**A table of electron affinity, band gap and ionisation energy for films with (11-20) faces that contain arsenic**

The table below lists the electron affinity, band gap and ionisation energy of 13 films with (11-20) faces that contain arsenic, all calculated with r2SCAN in the unnamed plane-wave code. A prior relaxation with PBEsol fixes the crystal structures used here.

| crystal | crystal structure | film | electron affinity (eV) | band gap (eV) | ionisation energy (eV) |
|---|---|---|---|---|---|
| Al2InAsP2(11-20) | P3m1 | 10.0 Å | 4.395 | 1.287 | 5.682 |
| Al3Ga2SbAs4(11-20) | R3m | 4.1 Å | 3.659 | 1.926 | 5.585 |
| Ga3AlAs4(11-20) | R3m | 4.0 Å | 3.631 | 1.920 | 5.551 |
| GaInAs2(11-20) | R3m | 4.2 Å | 3.505 | 1.895 | 5.400 |
| GaAlAs2(11-20) | R3m | 14.0 Å | 4.302 | 1.086 | 5.388 |
| AlInAs2(11-20) | R3m | 10.4 Å | 4.232 | 1.128 | 5.360 |
| AlGa2BAs4(11-20) | P3m1 | 5.8 Å | 4.872 | 0.421 | 5.293 |
| GaIn2As3(11-20) | P3m1 | 6.3 Å | 4.553 | 0.602 | 5.155 |
| Cd4As2S(11-20) | P3m1 | 11.1 Å | 4.317 | 0.771 | 5.089 |
| GaInSbAs(11-20) | P3m1 | 10.7 Å | 3.869 | 1.140 | 5.010 |
| In2AsN(11-20) | R3m | 7.7 Å | 4.535 | 0.461 | 4.996 |
| Ga2SbAs(11-20) | R3m | 6.3 Å | 4.710 | 0.267 | 4.977 |
| In2SbAs(11-20) | R3m | 11.2 Å | 4.008 | 0.878 | 4.885 |

The table shows an opposing tendency: a larger band gap usually goes with a smaller electron affinity. With a band gap of 1.287 eV, Al2InAsP2(11-20) outranks In2SbAs(11-20) at 0.878 eV. Its electron affinity, however, comes out larger: 4.395 eV for Al2InAsP2(11-20) against 4.008 eV for In2SbAs(11-20). AlGa2BAs4(11-20) has the largest electron affinity in the table, 4.872 eV, while GaInAs2(11-20) has the smallest, 3.505 eV.